A comparison of formation energy, band gap and mean nearest-neighbour distance across crystals of three elements

Listed below are the formation energy, band gap and mean nearest-neighbour distance of 19 crystals of three elements, each of them calculated at the HSE06 level with VASP.

| crystal | structure | formation energy (eV/atom) | band gap (eV) | mean nearest-neighbour distance (Å) |
|---|---|---|---|---|
| Ga2GeSe | I-42d | −0.353 | 1.12 | 2.4662 |
| MgGeP2 | I-42d | −0.376 | 2.13 | 2.3800 |
| CsNa2Sb | Heusler | −0.432 | 1.25 | 3.4937 |
| AlCuTe2 | Ama2 | −0.471 | 0.72 | 2.5851 |
| Al4CuIr | P4/mmm | −0.501 | 0.00 | 2.5183 |
| Ru2SiGe | Heusler | −0.605 | 0.00 | 2.5549 |
| AlAuSe2 | I-42d | −0.609 | 1.21 | 2.4570 |
| InAlN2 | Pna2_1 | −0.752 | 2.83 | 1.9511 |
| RhSbS | P2_13 | −0.795 | 1.55 | 2.4578 |
| MgCdTe2 | R3m | −0.809 | 2.16 | 2.8092 |
| PdPtSi | half-Heusler | −0.818 | 0.00 | 2.4580 |
| MgVSe2 | C2/m | −1.386 | 2.50 | 2.6886 |
| CaHfN2 | P4/nmm | −1.530 | 2.86 | 2.1087 |
| BaZnO2 | R-3m | −2.009 | 3.85 | 1.9923 |
| ZrGeO3 | cubic perovskite | −2.083 | 2.53 | 2.2174 |
| Ba8S7O | P-3m1 | −2.221 | 2.76 | 3.0538 |
| TiSnO4 | I-4m2 | −2.423 | 4.00 | 1.9794 |
| CeSnO4 | P4/mmm | −2.468 | 2.08 | 2.2452 |
| ZrSnO4 | I4_1md | −2.636 | 4.11 | 2.0690 |

Averaging the band gap separately gives 3.22 eV for the 6 crystals that contain oxygen and 1.41 eV for the rest of the table. On the whole, crystals with a larger band gap tend to have a lower formation energy, although the tendency is not without exceptions. The comparison between MgGeP2 and PdPtSi does not fit this picture. The band gap of MgGeP2 is 2.13 eV, larger than the 0.00 eV of PdPtSi, but the formation energy of MgGeP2 is higher, at −0.376 eV/atom compared with −0.818 eV/atom. Another case runs against the trend. Although the band gap of InAlN2 is larger than that of CeSnO4 (2.83 eV versus 2.08 eV), the formation energy of InAlN2 is higher, at −0.752 eV/atom compared with −2.468 eV/atom.